# Table of volume per atom, Young's modulus, bulk modulus and minimum optical phonon frequency for crystals that contain fluorine

Calculations with PET-MAD-S 1.6 in UPET 0.3.1 gave the volume per atom, Young's modulus, bulk modulus and minimum optical phonon frequency shown here for 10 crystals that contain fluorine.

<table>
<tr><th>crystal</th><th>structure</th><th>volume per atom (Å³)</th><th>Young's modulus (GPa)</th><th>bulk modulus (GPa)</th><th>min. optical phonon at Γ (cm⁻¹)</th></tr>
<tr><td>HfNF</td><td>P-1</td><td>13.52</td><td>124.1</td><td>114.5</td><td>108.67</td></tr>
<tr><td>AlCdS2F</td><td>P4/mmm</td><td>16.17</td><td>134.5</td><td>102.8</td><td>-184.81</td></tr>
<tr><td>YInF6</td><td>P4/mmm</td><td>19.13</td><td>86.7</td><td>86.8</td><td>35.06</td></tr>
<tr><td>Ca2PbF6</td><td>P-3m1</td><td>14.81</td><td>87.2</td><td>79.0</td><td>69.53</td></tr>
<tr><td>CuSnPF</td><td>P4/mmm</td><td>17.38</td><td>90.8</td><td>72.6</td><td>43.76</td></tr>
<tr><td>Li2AgF3</td><td>P6_3/mcm</td><td>10.78</td><td>49.3</td><td>65.0</td><td>45.45</td></tr>
<tr><td>NaLi2F3</td><td>P2/m</td><td>9.59</td><td>98.1</td><td>63.2</td><td>-49.28</td></tr>
<tr><td>La2SeNF</td><td>C2/m</td><td>22.18</td><td>74.2</td><td>62.1</td><td>61.32</td></tr>
<tr><td>BaSrF4</td><td>Pmn2_1</td><td>16.38</td><td>61.5</td><td>59.8</td><td>50.01</td></tr>
<tr><td>CsRbInAgF6</td><td>F-43m</td><td>18.22</td><td>39.7</td><td>47.4</td><td>-39.67</td></tr>
</table>

Across the table, the bulk modulus ranges from 47.4 GPa for CsRbInAgF6 to 114.5 GPa for HfNF. Crystals with a higher Young's modulus tend to have a higher bulk modulus. An exception is NaLi2F3: its Young's modulus is higher than that of YInF6 (98.1 GPa against 86.7 GPa), but its bulk modulus is lower (63.2 GPa against 86.8 GPa).

Phonon frequencies below zero in this table are imaginary frequencies written as negative numbers. A structure with such frequencies is not stable in this form.